## Computed maximum shift of a host atom and defect formation energy for point defects in crystals that contain phosphorus

The table below lists the maximum shift of a host atom and defect formation energy of 8 point defects in crystals that contain phosphorus, which I calculated with PBE in VASP.

```
crystal     crystal structure                                                                          defect  max. shift of a host atom (Å)  defect formation energy (eV)
Al2GaP3                    Cm                               Ga-on-Al antisite (site 4 of 4), cell of 24 atoms                            0.0                         0.428
Sc2PBr3                P4/mmm                                                H interstitial, cell of 25 atoms                            0.1                        -0.936
B2PN                       Cm                                       B vacancy (site 6 of 6), cell of 23 atoms                            0.3                         2.041
Ga2In2As3P               Pmm2                                      As vacancy (site 1 of 3), cell of 31 atoms                            0.6                         2.489
SbP                         –                                             Sb vacancy, sheet, cell of 31 atoms                            0.7                         0.768
In2AsP                    R3m             P vacancy, +3% biaxial strain in the (0001) plane, cell of 27 atoms                            0.7                         2.310
Al2PN                      Cm  Al-on-P antisite, −2.25% biaxial strain in the (10-10) plane, cell of 32 atoms                            0.8                         2.095
B3SbP2                   P3m1                                               Sb interstitial, cell of 25 atoms                            1.9                         7.451
```

There is a general tendency for the defect formation energy to be higher when the maximum shift of a host atom is larger. The tendency does not hold for the Al-on-P antisite in Al2PN and the As vacancy in Ga2In2As3P. The maximum shift of a host atom of the Al-on-P antisite in Al2PN is larger (0.8 Å, against 0.6 Å for the As vacancy in Ga2In2As3P). Its defect formation energy is lower (2.095 eV, against 2.489 eV).

Each defect is neutral. Atoms added or removed are exchanged with the pure elements, and the energies are given on that basis.